### Table of density of states near the Fermi level and distance to the site's neighbours: point defects in crystals that contain niobium

The table lists the density of states near the Fermi level and distance to the site's neighbours of 6 point defects in crystals that contain niobium, calculated with vdW-DF-C09 in SIESTA.

| crystal | crystal structure | defect | DOS within 0.4 eV of the Fermi level (states/eV per atom) | mean distance to neighbours (Å) |
|---|---|---|---|---|
| HfNbSiGeO8 | I-4m2 | 12.5% N | 0.0 | 1.71 |
| NbMnBr6 | P-31m | 16.7% S | 0.3 | 2.31 |
| NbWTeSe3 | Pm | 8.33% P | 0.4 | 2.45 |
| NbS2 | CdI2 type | 12.5% Se | 0.5 | 2.61 |
| TaNbRu2 | P4/mmm | 12.5% W, −0.8% biaxial strain in the (001) plane | 0.9 | 2.65 |
| NbWSe2S2 | P-6m2 | 12.5% As | 0.4 | 2.67 |

Of all entries, TaNbRu2 with 12.5% W reaches the highest density of states near the Fermi level (0.9 states/eV per atom) and HfNbSiGeO8 with 12.5% N the lowest (0.0 states/eV per atom). In most pairs, the crystal with the higher density of states near the Fermi level also has the larger distance to the site's neighbours. The tendency fails for NbS2 with 12.5% Se and NbWSe2S2 with 12.5% As. Although NbS2 with 12.5% Se has the higher density of states near the Fermi level, 0.5 states/eV per atom against 0.4 states/eV per atom, its distance to the site's neighbours of 2.61 Å is smaller than the 2.67 Å of NbWSe2S2 with 12.5% As.